For 8 bismuth-doped crystals that contain arsenic, the table gives the substitution energy and gap between filled and empty levels as calculated with PBE. The calculations were run in VASP.

```
crystal     crystal structure                      defect  substitution energy (eV)  gap between filled and empty levels (eV)
ZnSnAs2                 P-4m2  Bi-doped, cell of 32 atoms                      1.80                                       0.0
Ga2SbAs                  Pmm2  Bi-doped, cell of 24 atoms                      0.76                                       0.0
AlGa2As3                 P3m1  Bi-doped, cell of 24 atoms                      1.21                                       0.1
Ga3AlAs4                 Amm2  Bi-doped, cell of 32 atoms                      1.15                                       0.2
Al2Ga3As5                 R3m  Bi-doped, cell of 30 atoms                      1.21                                       0.3
AlGa2SbAs2                 Cm  Bi-doped, cell of 36 atoms                      0.52                                       0.2
AlGa2As2N                Imm2  Bi-doped, cell of 30 atoms                      1.70                                       0.0
Mg2As2O7                 C2/m  Bi-doped, cell of 33 atoms                      2.79                                       1.9
```

Comparing the gap between filled and empty levels with the substitution energy, there is no clear relation between them for this set of crystals.

The energies refer to neutral defects, with the pure elements as the source and sink for atoms.